### Table of volume per atom, band gap, effective electron mass and density for crystals that contain zinc

This table collects calculated volume per atom, band gap, effective electron mass and density for 12 crystals that contain zinc, obtained with PBE+D3(BJ) in SIESTA.

```
crystal     structure  volume per atom (Å³)  band gap (eV)  electron mass (mₑ)  density (g/cm³)
MgZnO2         P4/mmm                 9.685          1.677               0.234            5.216
ZnGeN2           R-3m                 9.701          0.691               0.390            7.105
ZnCdSiGeO6         R3                10.413          2.305               0.242            5.972
ZnSiN2            R3m                10.547          0.744               0.223            4.781
ZnSnO3            R3c                11.628          1.044               0.183            6.629
MgZn2SnO4        C2/m                11.819          1.071               0.682            5.932
MgZn3O4          Amm2                12.621          1.475               0.229            4.678
MgZn6CdO8          Cm                12.649          0.935               0.165            5.391
Zn3AlGaN4          Cc                14.204          0.938               0.214            4.532
CaZn6CdS8       P-42m                21.665          2.134               0.185            3.838
MgZn3Se4         Pmm2                24.150          1.663               0.120            4.610
MgZn3Te4         Pmm2                30.329          1.524               0.107            5.002
```

As a tendency, effective electron mass and volume per atom move in opposite directions across these crystals. Against this tendency, MgZn2SnO4 combines a larger effective electron mass than MgZnO2 (0.682 mₑ against 0.234 mₑ) with a volume per atom that is larger (11.819 Å³ against 9.685 Å³). Likewise, MgZn3O4 has a larger effective electron mass than ZnSnO3, with 0.229 mₑ against 0.183 mₑ, and yet the volume per atom of MgZn3O4, at 12.621 Å³, is larger than the value of 11.628 Å³ for ZnSnO3. Compared with measurement, PBE+D3(BJ) usually gives smaller band gaps.